## Table of mean nearest-neighbour distance and surface energy for films that contain magnesium

The following table gives mean nearest-neighbour distance and surface energy for 8 films that contain magnesium. The values were obtained with SevenNet-0, as implemented in SevenNet.

<table>
<tr><th>crystal</th><th>crystal structure</th><th>film</th><th>mean nearest-neighbour distance (Å)</th><th>surface energy (J/m²)</th></tr>
<tr><td>MgB2(11-20)</td><td>P6/mmm</td><td>9.1 Å</td><td>1.95</td><td>2.222</td></tr>
<tr><td>MgZnO2(11-20)</td><td>R3m</td><td>4.9 Å</td><td>1.91</td><td>1.149</td></tr>
<tr><td>MgTi2O5(001)</td><td>Cmcm</td><td>10.1 Å</td><td>1.85</td><td>1.022</td></tr>
<tr><td>Mg3NiC4(010)</td><td>Immm</td><td>10.8 Å</td><td>1.75</td><td>0.910</td></tr>
<tr><td>La2MgTiO6(010)</td><td>P2_1/c</td><td>5.6 Å</td><td>2.00</td><td>0.907</td></tr>
<tr><td>MgSc(110)</td><td>CsCl type</td><td>7.6 Å</td><td>3.06</td><td>0.818</td></tr>
<tr><td>Mg4CdO5(010)</td><td>Immm</td><td>4.4 Å</td><td>2.15</td><td>0.710</td></tr>
<tr><td>CaMg2(10-10)</td><td>P6_3/mmc</td><td>16.1 Å</td><td>3.24</td><td>0.396</td></tr>
</table>

The largest mean nearest-neighbour distance belongs to CaMg2(10-10) (3.24 Å). The smallest belongs to Mg3NiC4(010) (1.75 Å). The mean nearest-neighbour distance and the surface energy tend to run in opposite directions: a larger mean nearest-neighbour distance usually comes with a lower surface energy. MgB2(11-20) does not follow this tendency: its mean nearest-neighbour distance is larger than that of Mg3NiC4(010) (1.95 Å compared with 1.75 Å), yet its surface energy is higher (2.222 J/m² compared with 0.910 J/m²).